The table below lists the electron affinity and ionisation energy of 14 sheets that contain molybdenum, calculated with LDA in GPAW. The crystal structures were relaxed beforehand with PBE+D3(BJ).

| crystal | form | electron affinity (eV) | ionisation energy (eV) |
|---|---|---|---|
| WMoO4 | 2 layers | 5.76 | 6.7 |
| WMoSe2S2 | single layer | 4.00 | 5.7 |
| MoTeSe | single layer | 4.05 | 5.2 |
| MoSe2 | 2 layers | 4.28 | 5.3 |
| W3MoS8 | single layer | 4.19 | 6.0 |
| WMo2Se2S4 | single layer | 4.16 | 5.9 |
| MoS2 | 5 layers | 4.66 | 5.5 |
| WMoTe4 | single layer | 3.89 | 5.0 |
| W2MoS6 | single layer | 4.19 | 6.0 |
| CdMoTeO6 | single layer | 5.19 | 8.4 |
| MoTeS | single layer | 4.19 | 5.4 |
| WMoS4 | 2 layers | 4.46 | 5.6 |
| WMoSe4 | 2 layers | 4.15 | 5.3 |
| MoSeS | 2 layers | 4.86 | 6.0 |

A higher ionisation energy mostly goes with a larger electron affinity in this table. Compare WMoSe2S2 and MoSe2: the ionisation energy is 5.7 eV for WMoSe2S2 and 5.3 eV for MoSe2, so WMoSe2S2 has the higher ionisation energy. Its electron affinity, however, is smaller: 4.00 eV against 4.28 eV. The tendency fails for W3MoS8 and MoS2 too. Although the ionisation energy of W3MoS8, 6.0 eV, is higher than that of MoS2, 5.5 eV, the electron affinity of W3MoS8, 4.19 eV, is smaller than that of MoS2, 4.66 eV. Reading down the ionisation energy column, the highest value is that of CdMoTeO6, 8.4 eV, and the lowest value is that of WMoTe4, 5.0 eV.